# Data on outward shift of the neighbours and maximum shift of a host atom for point defects in crystals that contain nitrogen

Calculations with PET-MAD-S 1.6 in UPET 0.3.1 gave the outward shift of the neighbours and maximum shift of a host atom shown here for 8 point defects in crystals that contain nitrogen.

```
crystal   crystal structure                                           defect  mean outward shift of neighbours (Å)  max. shift of a host atom (Å)
AlInSbN                P3m1                     Al vacancy, cell of 35 atoms                                 0.054                            0.4
Ga5PN4                  R3m       Ga vacancy (site 2 of 5), cell of 29 atoms                                 0.257                            0.3
HfTi5N6               P-3m1       Ti vacancy (site 3 of 3), cell of 47 atoms                                 0.069                            0.1
HfTi3N4                R-3m                     Hf vacancy, cell of 31 atoms                                 0.050                            0.1
Si3Ge3N8               R-3m              Ge-on-Si antisite, cell of 28 atoms                                 0.059                            0.1
Nb3CN2                 Amm2                      C vacancy, cell of 29 atoms                                 0.025                            0.0
Hf4CN2                 Cmme  C-on-N antisite (site 2 of 2), cell of 28 atoms                                -0.011                            0.0
HfN               rock salt                      N vacancy, cell of 31 atoms                                -0.007                            0.0
```

Across the table, the outward shift of the neighbours ranges from -0.011 Å for the C-on-N antisite in Hf4CN2 to 0.257 Å for the Ga vacancy in Ga5PN4. Where the maximum shift of a host atom is larger, the outward shift of the neighbours is mostly larger as well.

The tendency does not hold in every case. Compare the Al vacancy in AlInSbN and the Ti vacancy in HfTi5N6: the former has the larger maximum shift of a host atom (0.4 Å against 0.1 Å), but its outward shift of the neighbours is smaller (0.054 Å against 0.069 Å). Among the 4 crystals that contain hafnium, the outward shift of the neighbours averages 0.025 Å. The other crystals average 0.099 Å.